**Calculated change in volume per atom, distance to the site's neighbours and gap between filled and empty levels of point defects in crystals that contain silver**

The calculations used r2SCAN+rVV10 in the unnamed plane-wave code and cover 6 point defects in crystals that contain silver. For each, the table gives the change in volume per atom, distance to the site's neighbours and gap between filled and empty levels.

| crystal | crystal structure | defect | change in volume (%) | mean distance to neighbours (Å) | gap between filled and empty levels (eV) |
|---|---|---|---|---|---|
| Ag2HgSiSe2S2 | C2 | O-doped, cell of 32 atoms | −2.55 | 1.59 | 0.766 |
| AlAgO2 | P6_3/mmc | Tl-doped, cell of 32 atoms | 5.58 | 2.16 | 1.527 |
| InCd2AgS4 | I-42m | Ti-doped, cell of 40 atoms | −0.74 | 2.35 | 0.035 |
| AgSbS | Pnma | P-doped, cell of 24 atoms | −0.53 | 2.43 | 0.000 |
| CdAg2SiS4 | Pmn2_1 | Sb-doped, cell of 32 atoms | 2.45 | 2.49 | 0.316 |
| CdCuAgSiTe4 | I-4 | 12.5% Pb | 2.49 | 3.06 | 0.000 |

A larger distance to the site's neighbours generally goes with a smaller gap between filled and empty levels, although not in every case. The tendency does not hold for Tl-doped AlAgO2 and O-doped Ag2HgSiSe2S2. Although Tl-doped AlAgO2 has a larger distance to the site's neighbours, 2.16 Å compared with 1.59 Å, its gap between filled and empty levels of 1.527 eV is larger than the 0.766 eV of O-doped Ag2HgSiSe2S2.